Crystals that contain phosphorus and their calculated band gap and elastic constant C44

The following table presents calculated values of the band gap and elastic constant C44 for 15 crystals that contain phosphorus. The calculations were performed in GPAW with PBE.

| crystal | structure | band gap (eV) | C44 (GPa) |
|---|---|---|---|
| Mg4PI5 | P-62m | 1.2 | 13.41 |
| Al2TlP3 | I-4m2 | 1.1 | 49.17 |
| Al4P2S3 | P-6m2 | 0.0 | 7.84 |
| Nb2BP | P6_3/mmc | 0.0 | 201.17 |
| TaNbP2 | P-6m2 | 0.0 | 191.96 |
| Sc2PI3 | P4/mmm | 0.0 | 16.13 |
| Y4PTe3 | Pm-3m | 0.0 | 17.08 |
| NaCaIn3P4 | P-43m | 0.5 | 18.31 |
| Li3LaBiP | P3m1 | 0.2 | 26.65 |
| WP | WC type | 0.0 | 175.96 |
| YPbPS | P4/mmm | 0.0 | 25.57 |
| ScP | rock salt | 0.0 | 49.79 |
| B2PN | P-4m2 | 0.5 | 239.15 |
| Al4PN3 | P-43m | 0.0 | 114.16 |
| Ti2PBr | P-6m2 | 0.0 | 80.15 |

For the crystals considered here, the elastic constant C44 and the band gap vary largely independently of each other. The highest elastic constant C44 in the table belongs to B2PN, at 239.15 GPa, while the lowest is that of Al4P2S3, at 7.84 GPa. With values of 49.17 GPa and 49.79 GPa, Al2TlP3 and ScP are nearly alike in elastic constant C44, whereas their band gap of 1.1 eV and 0.0 eV sets them clearly apart.